The values in this table come from r2SCAN calculations in the unnamed plane-wave code and cover the density of states near the Fermi level and net spin moment per atom of 14 films that contain iron. A relaxation with PBE precedes these calculations and supplies the crystal structures.

| crystal | crystal structure | film | DOS within 0.2 eV of the Fermi level (states/eV per atom) | net moment per atom (μB) |
|---|---|---|---|---|
| Fe3Co2(0001) | R-3m | 12.3 Å | 0.54 | 2.41 |
| Fe3Ge(111) | Cu3Au type | 4.2 Å | 1.18 | 2.05 |
| GaFe3(111) | Cu3Au type | 8.4 Å | 0.69 | 1.93 |
| Fe3Si(110) | Fm-3m | 9.9 Å | 0.74 | 1.77 |
| Hf2Fe3Co5(110) | – | 10 Å, Hf at the surface | 0.38 | 1.48 |
| AlFe6AsN2(100) | I-42m | 7.8 Å | 0.64 | 1.36 |
| KFe2As2(101) | I4/mmm | 7.2 Å | 0.65 | 1.06 |
| FeNi6Pt(111) | – | 8 Å, Fe at the surface | 0.76 | 1.04 |
| Fe2TeO6(001) | P4_2/mnm | 17.9 Å | 0.31 | 1.04 |
| FeSb2(001) | – | 8 Å, Fe at the surface | 0.46 | 0.68 |
| TiFeB2(110) | Pmn2_1 | 8.0 Å | 0.44 | 0.47 |
| ScTaFeCo(110) | P4mm | 4.3 Å | 0.80 | 0.36 |
| Fe3Ni2Sb10(001) | – | 8 Å, Ni at the surface | 0.70 | 0.34 |
| MnFeB8(110) | P2/m | 5.0 Å | 0.14 | 0.08 |

The largest net spin moment per atom belongs to Fe3Co2(0001) (2.41 μB), the smallest to MnFeB8(110) (0.08 μB). The density of states near the Fermi level does not follow the net spin moment per atom in any clear way here.